## Crystals that contain zirconium compared by formation energy and minimum direct gap

The rows hold 13 crystals that contain zirconium. Their formation energy and minimum direct gap are calculated values, obtained with r2SCAN in the unnamed code.

```
crystal            structure  formation energy (eV/atom)  minimum direct gap (eV)
ZrSiO4                    P2                      −3.202                      5.3
ZrHfO4                  Pnc2                      −3.747                      5.0
Zr2TiO6                 C222                      −3.299                      4.8
SrCaZrSnO6             F-43m                      −2.955                      4.7
ZrHfO4               P-42_1m                      −3.723                      4.3
ZrSiN2O                   Cc                      −1.992                      3.8
Zr2HfTiO8               Amm2                      −3.569                      3.3
ZrHfSi2O8               C2/m                      −3.138                      3.2
ZrTiGe2O6               I4mm                      −2.345                      3.0
ZrHfSn2O6             P4/mmm                      −2.498                      2.1
ZrGeO3      cubic perovskite                      −2.141                      2.1
Zr3Hf3N8                Imm2                      −1.812                      1.3
BaZrS3              P6_3/mmc                      −2.088                      0.3
```

Minimum direct gap and formation energy run in opposite directions, as a rule. A larger minimum direct gap mostly comes with a lower formation energy. Compare ZrSiN2O with ZrHfSn2O6. The minimum direct gap is 3.8 eV for ZrSiN2O and 2.1 eV for ZrHfSn2O6. The formation energy is −1.992 eV/atom and −2.498 eV/atom. So ZrSiN2O has the larger minimum direct gap and yet the higher formation energy. At the top for minimum direct gap stands ZrSiO4, with 5.3 eV. At the bottom stands BaZrS3, with 0.3 eV.